This table holds calculated electron affinity, band gap and ionisation energy for 11 films with (10-10) faces. The calculations used AM05 and were run in SIESTA 5.4.2. All structures had first been relaxed using PBEsol.

```
crystal            crystal structure                     film  electron affinity (eV)  band gap (eV)  ionisation energy (eV)
BP(10-10)                   wurtzite                   11.0 Å                   4.329          0.491                    4.82
AlAs(10-10)                 wurtzite                   10.4 Å                   3.628          1.578                    5.21
Ga3AsP2(10-10)                     –  10 Å, As at the surface                   3.655          1.002                    4.66
GaP(10-10)                         –   10 Å, P at the surface                   3.720          1.387                    5.11
CrF3(10-10)                     R-3c                    7.1 Å                   5.859          0.278                    6.14
AlSb(10-10)                 wurtzite                    3.8 Å                   3.109          1.931                    5.04
Ga3P2N(10-10)                      –   10 Å, N at the surface                   4.046          0.869                    4.91
AlP(10-10)                  wurtzite                   16.7 Å                   3.707          1.741                    5.45
BeO(10-10)                  wurtzite                    7.0 Å                   1.326          6.120                    7.45
In6SbAs3P2(10-10)               P31m                    6.4 Å                   4.033          1.015                    5.05
SiGe(10-10)                 wurtzite          6.8 Å, H-capped                   3.294          1.128                    4.42
```

CrF3(10-10) has the largest electron affinity in the table, at 5.859 eV. BeO(10-10) has the smallest, at 1.326 eV. Where the band gap is larger, the electron affinity is mostly smaller. Compare AlP(10-10) with SiGe(10-10). The band gap is 1.741 eV for AlP(10-10) and 1.128 eV for SiGe(10-10). The electron affinity is 3.707 eV for AlP(10-10) and 3.294 eV for SiGe(10-10), so AlP(10-10) has the larger electron affinity despite its larger band gap. GaP(10-10) is another exception. It has the larger band gap (1.387 eV against 1.002 eV for Ga3AsP2(10-10)), but its electron affinity is larger: 3.720 eV against 3.655 eV.